The band gaps given here for 14 crystals of space group C2/m are computed values. They come from PBE calculations carried out with GPAW 26.7.0. The atomic positions and cell shapes were taken from a prior PBEsol relaxation. The mean atomic mass is derived from the formula of each crystal. It is not an output of the calculations.

```
crystal	band gap (eV)	mean atomic mass (u)
YGaO3	2.987	41
Mg3Zn2O5	2.535	28
Na3YIn2S6	2.138	48
Sr2PtSeO6	2.078	55
Sr2PtTeO6	2.034	59
Sr2PtSO6	1.967	50
YInN2	0.610	58
Cd4SiSnO8	0.331	52
Ni2Cu3	0.000	62
Zn5Ni4Pt	0.000	76
Ge3C	0.000	57
AlFeSb2O6	0.000	42
Ni2PtRh2Ru	0.000	103
Ir3RuSi8	0.000	75
```

In the series Sr2PtSO6 1.967 eV, Sr2PtSeO6 2.078 eV, Sr2PtTeO6 2.034 eV, one element moves down its group. The band gap does not change in one direction throughout. In this table, the band gap mostly falls as the mean atomic mass rises. A few crystals may depart from this. An example against the trend is Sr2PtTeO6. Its mean atomic mass of 59 u exceeds the 42 u of AlFeSb2O6. Its band gap of 2.034 eV is nonetheless larger than that of AlFeSb2O6, which is 0.000 eV. Of the crystals listed, 3 contain nickel. These have a mean band gap of 0.000 eV, compared with 1.335 eV for the remainder. Whether every crystal listed here can be made is not shown by these calculations. Some are known only on paper.